Overview of density of states near the Fermi level, volume per atom and Fermi velocity in crystals of space group P4/mmm

Values of density of states near the Fermi level, volume per atom and Fermi velocity were calculated for 16 crystals of space group P4/mmm using WC in GPAW 26.7.0 and are tabulated here. Mean atomic masses are taken from the chemical formulas, not from the calculations.

| crystal | mean atomic mass (u) | DOS within 0.2 eV of the Fermi level (states/eV per atom) | volume per atom (Å³) | mean Fermi velocity (×10⁵ m/s) |
|---|---|---|---|---|
| NiRu | 79.9 | 1.38 | 12.0 | 3.699 |
| FeNiPt2 | 126.2 | 1.17 | 13.2 | 3.314 |
| Zr2TiAl | 64.3 | 1.05 | 19.3 | 3.344 |
| FeAg | 81.9 | 0.97 | 14.3 | 3.689 |
| Zr2TiIn | 86.3 | 0.97 | 20.6 | 2.897 |
| RuW | 142.5 | 0.97 | 14.6 | 6.091 |
| TiIn | 81.3 | 0.82 | 18.4 | 3.603 |
| FePt | 125.5 | 0.64 | 13.6 | 5.086 |
| Ti2AlW | 76.6 | 0.61 | 15.8 | 3.876 |
| In2SbP | 95.6 | 0.57 | 24.1 | 7.581 |
| Ga2SbP | 73.0 | 0.53 | 20.2 | 8.150 |
| TaVC2 | 64.0 | 0.50 | 10.1 | 5.234 |
| Al2SbP | 51.7 | 0.48 | 19.8 | 6.114 |
| Al2Pt | 83.0 | 0.42 | 17.5 | 8.070 |
| TaNbC2 | 74.5 | 0.34 | 11.0 | 8.612 |
| ZnNi | 62.0 | 0.30 | 11.5 | 7.227 |

Across the table, In2SbP is at the top end of the volume per atom range with 24.1 Å³, and TaVC2 is at the bottom end with 10.1 Å³. The data give no clear connection between mean atomic mass and volume per atom. With mean atomic mass values of 64.3 u and 64.0 u, Zr2TiAl and TaVC2 are close in mean atomic mass. Their volume per atom values, 19.3 Å³ and 10.1 Å³, are not.